### Computed values of maximum atomic spin moment, gap between filled and empty levels and defect formation energy for niobium vacancies in crystals that contain oxygen

Calculations with r2SCAN in VASP were carried out for 8 niobium vacancies in crystals that contain oxygen. The table gives the resulting maximum atomic spin moment, gap between filled and empty levels and defect formation energy.

<table>
<tr><th>crystal</th><th>crystal structure</th><th>defect</th><th>max. spin moment of an atom (μB)</th><th>gap between filled and empty levels (eV)</th><th>defect formation energy (eV)</th></tr>
<tr><td>KNbO3</td><td>Amm2</td><td>Nb vacancy, cell of 29 atoms</td><td>0.3</td><td>1.5</td><td>14.236</td></tr>
<tr><td>RbNbO3</td><td>Amm2</td><td>Nb vacancy, cell of 29 atoms</td><td>0.3</td><td>1.6</td><td>13.547</td></tr>
<tr><td>LaYNb2O8</td><td>C2</td><td>Nb vacancy (site 2 of 2), cell of 23 atoms</td><td>0.4</td><td>1.0</td><td>14.003</td></tr>
<tr><td>Ba2NbGaO6</td><td>P4/mmm</td><td>Nb vacancy, cell of 39 atoms</td><td>0.5</td><td>0.0</td><td>16.307</td></tr>
<tr><td>K2TaNbO6</td><td>Fm-3m</td><td>Nb vacancy, cell of 39 atoms</td><td>0.5</td><td>0.0</td><td>18.756</td></tr>
<tr><td>YNbO4</td><td>P2_1</td><td>Nb vacancy, cell of 23 atoms</td><td>0.6</td><td>1.8</td><td>15.047</td></tr>
<tr><td>La3NbO7</td><td>Cmcm</td><td>Nb vacancy, cell of 43 atoms</td><td>0.7</td><td>0.0</td><td>17.459</td></tr>
<tr><td>Li2TaNbO6</td><td>R3</td><td>Nb vacancy, cell of 39 atoms</td><td>0.9</td><td>0.0</td><td>18.417</td></tr>
</table>

The defect formation energy and the gap between filled and empty levels tend to move in opposite directions: where the defect formation energy is higher, the gap between filled and empty levels is mostly smaller. The tendency does not hold for the Nb vacancy in YNbO4 and the Nb vacancy in LaYNb2O8. Although the defect formation energy of the Nb vacancy in YNbO4 is higher (15.047 eV, compared with 14.003 eV), its gap between filled and empty levels of 1.8 eV is larger than the 1.0 eV of the Nb vacancy in LaYNb2O8.

The energies listed are those of neutral defects, referenced to atoms exchanged with the pure elements.